Below you'll find formation energy and minimum direct gap of 10 crystals of three elements, as calculated with LDA in CP2K 2026.2.

\begin{tabular}{lrr}
\hline
crystal & formation energy (eV/atom) & minimum direct gap (eV) \\
\hline
Ca3ZnO4 (Imm2) & -2.697 & 2.3 \\
KLaTe2 (R-3m) & -1.502 & 1.8 \\
Ge2SiN4 (P2\_1/m) & -0.808 & 3.6 \\
TiCoSb (half-Heusler) & -0.688 & 1.8 \\
Ga2SeS (P-3m1) & -0.658 & 1.1 \\
ZnCd3Se4 (P3m1) & -0.547 & 0.5 \\
AgGaS2 (R3m) & -0.462 & 0.6 \\
Ga3BP4 (R3m) & -0.255 & 0.8 \\
AlGa5Sb6 (P31m) & -0.147 & 0.2 \\
Ag3SnP7 (P2\_1/m) & -0.086 & 0.5 \\
\hline
\end{tabular}

Mostly, the crystals with a higher formation energy show a smaller minimum direct gap. An exception shows up with Ga3BP4, whose formation energy of -0.255 eV/atom is higher than that of ZnCd3Se4 (-0.547 eV/atom). Its minimum direct gap, 0.8 eV, is nonetheless larger than the 0.5 eV of ZnCd3Se4. The 4 crystals that contain gallium have a mean formation energy of -0.381 eV/atom, the others one of -1.055 eV/atom.